Below are the maximum shift of a host atom and density of states near the Fermi level of 10 point defects in crystals that contain tin, all calculated in VASP at the PBE level.

| crystal | crystal structure | defect | max. shift of a host atom (Å) | DOS within 0.4 eV of the Fermi level (states/eV per atom) |
|---|---|---|---|---|
| NbSnS2 | P6_3/mmc | Sn vacancy, cell of 31 atoms | 0.03 | 0.42 |
| AgSnSe2 | R-3m | Ag-on-Sn antisite, cell of 28 atoms | 0.06 | 0.37 |
| CdPt2Sn | P-6m2 | Sn vacancy, cell of 31 atoms | 0.06 | 0.35 |
| LiPd2Sn | Heusler | Pd vacancy, cell of 31 atoms | 0.10 | 0.39 |
| Li5Sn2 | R-3m | Sn vacancy, cell of 27 atoms | 0.23 | 0.25 |
| Pt2SnTe6 | P-3m1 | Sn-on-Pt antisite, cell of 36 atoms | 0.23 | 0.43 |
| WSn3S8 | R-3m | H interstitial, cell of 25 atoms | 0.36 | 0.24 |
| Si3Ge2Sn2C3 | P3m1 | Si-on-C antisite (site 2 of 3), cell of 30 atoms | 0.40 | 0.11 |
| Si3Ge4Sn | R3m | Ge vacancy (site 4 of 4), cell of 31 atoms | 0.41 | 0.19 |
| SiGe2Sn | R3m | Ge vacancy (next to 3 Si and 1 Sn), cell of 27 atoms | 2.31 | 0.25 |

Crystals with a higher density of states near the Fermi level mostly have a smaller maximum shift of a host atom. The trend fails for the Sn-on-Pt antisite in Pt2SnTe6 against the Ag-on-Sn antisite in AgSnSe2. With the higher density of states near the Fermi level (0.43 states/eV per atom against 0.37 states/eV per atom), the Sn-on-Pt antisite in Pt2SnTe6 has the larger maximum shift of a host atom (0.23 Å against 0.06 Å). For the 3 crystals that contain germanium, the maximum shift of a host atom averages 1.04 Å. For the others it averages 0.15 Å.